### Calculated minimum direct gap, volume per atom and density for crystals that contain oxygen

The values in the table are computed ones: the minimum direct gap, volume per atom and density of 12 crystals that contain oxygen, from N12 runs in VASP 6.6.1.

<table>
<tr><th>crystal</th><th>minimum direct gap (eV)</th><th>volume per atom (Å³)</th><th>density (g/cm³)</th></tr>
<tr><td>AlInAu2O4 (R-3m)</td><td>1.7</td><td>12.69</td><td>9.81</td></tr>
<tr><td>ZnWO4 (P2/c)</td><td>3.1</td><td>10.89</td><td>7.96</td></tr>
<tr><td>BaTiO3 (cubic perovskite)</td><td>1.9</td><td>12.47</td><td>6.21</td></tr>
<tr><td>BaO (rock salt)</td><td>2.2</td><td>20.80</td><td>6.12</td></tr>
<tr><td>KTlO (C2/m)</td><td>1.7</td><td>23.78</td><td>6.04</td></tr>
<tr><td>ZrO2 (Pbcn)</td><td>4.4</td><td>12.18</td><td>5.60</td></tr>
<tr><td>Ba2SO (Pmma)</td><td>1.5</td><td>25.38</td><td>5.28</td></tr>
<tr><td>SrTiO3 (I4/mcm)</td><td>1.9</td><td>11.70</td><td>5.21</td></tr>
<tr><td>SrO (rock salt)</td><td>3.5</td><td>16.84</td><td>5.11</td></tr>
<tr><td>CaSiO3 (cubic perovskite)</td><td>5.5</td><td>8.92</td><td>4.33</td></tr>
<tr><td>Na2O (rutile)</td><td>1.1</td><td>16.35</td><td>2.10</td></tr>
<tr><td>K2O (rutile)</td><td>0.7</td><td>25.58</td><td>2.04</td></tr>
</table>

Most crystals with a larger volume per atom show a smaller minimum direct gap, but this holds as a tendency rather than a rule. The tendency does not hold for SrO and SrTiO3. The volume per atom of SrO is larger, 16.84 Å³ compared with 11.70 Å³, but its minimum direct gap, 3.5 eV, is larger than that of SrTiO3, 1.9 eV. A further exception is BaO compared with AlInAu2O4: BaO has the larger volume per atom (20.80 Å³ against 12.69 Å³), yet its minimum direct gap is larger (2.2 eV against 1.7 eV). K2O has the largest volume per atom in the table, at 25.58 Å³, and CaSiO3 has the smallest volume per atom, at 8.92 Å³.